Computed formation energy and density of states near the Fermi level of crystals of space group R-3m that contain antimony

This table holds 10 crystals of space group R-3m that contain antimony. Its columns give the formation energy and density of states near the Fermi level. All values came from PBE calculations in VASP 6.6.1.

<table>
<tr><th>crystal</th><th>formation energy (eV/atom)</th><th>DOS within 0.2 eV of the Fermi level (states/eV per atom)</th></tr>
<tr><td>Ni3Sb</td><td>0.3675</td><td>1.4</td></tr>
<tr><td>V3Sb2</td><td>-0.1481</td><td>0.9</td></tr>
<tr><td>InAlSb2</td><td>0.0234</td><td>0.6</td></tr>
<tr><td>In2SbAs</td><td>-0.0123</td><td>0.5</td></tr>
<tr><td>Cd2SbI</td><td>-0.1927</td><td>0.3</td></tr>
<tr><td>Zn2SbBr</td><td>-0.1523</td><td>0.3</td></tr>
<tr><td>Cd2SbCl</td><td>-0.2859</td><td>0.3</td></tr>
<tr><td>BaAu4Sb2</td><td>-0.3591</td><td>0.3</td></tr>
<tr><td>CaAg4Sb2</td><td>-0.2829</td><td>0.2</td></tr>
<tr><td>Mg2SbBr</td><td>-0.6613</td><td>0.1</td></tr>
</table>

Formation energy and density of states near the Fermi level tended to rise together. A higher formation energy usually came with a higher density of states near the Fermi level. An exception appeared with CaAg4Sb2. Its formation energy of -0.2829 eV/atom exceeded the -0.3591 eV/atom of BaAu4Sb2. Its density of states near the Fermi level of 0.2 states/eV per atom was nonetheless lower than that of BaAu4Sb2, which was 0.3 states/eV per atom. The highest formation energy belonged to Ni3Sb. It came to 0.3675 eV/atom. The lowest belonged to Mg2SbBr, at -0.6613 eV/atom.